Using SIESTA and optB88-vdW, we obtained the maximum atomic spin moments of 10 crystals that contain nickel, listed in the table that follows. All structures were taken from an earlier relaxation with PBEsol. The mean atomic mass listed alongside is simply derived from each formula.

```
crystal	structure	mean atomic mass (u)	max. spin moment of an atom (μB)
MnFe2Ni12Pd	R-3m	61	2.90
Fe5Ni4Pt3	Pm	92	2.83
Fe2Co3Ni6Pt	Pm	70	2.78
Fe4Co2NiPd	Pmma	63	2.65
Fe8Co4Ni3Pd	Pmm2	60	2.64
CoNi2	fluorite	59	1.71
Co4NiPt2	C2/m	98	1.71
Na2GaNiF7	Imma	28	1.69
MnFe2NiB4	Pm	34	1.48
Ti4Co5Ni	P4/mmm	54	0.18
```

The maximum atomic spin moment ranges from 0.18 μB for Ti4Co5Ni to 2.90 μB for MnFe2Ni12Pd. The maximum atomic spin moment and the mean atomic mass largely go together in this set: a larger maximum atomic spin moment usually comes with a higher mean atomic mass. Compare MnFe2Ni12Pd and Co4NiPt2. MnFe2Ni12Pd has the larger maximum atomic spin moment, 2.90 μB against 1.71 μB, yet the mean atomic mass of MnFe2Ni12Pd, at 61 u, is lower than the 98 u of Co4NiPt2. The 6 crystals that contain iron have a mean maximum atomic spin moment of 2.55 μB, compared with 1.32 μB for the rest.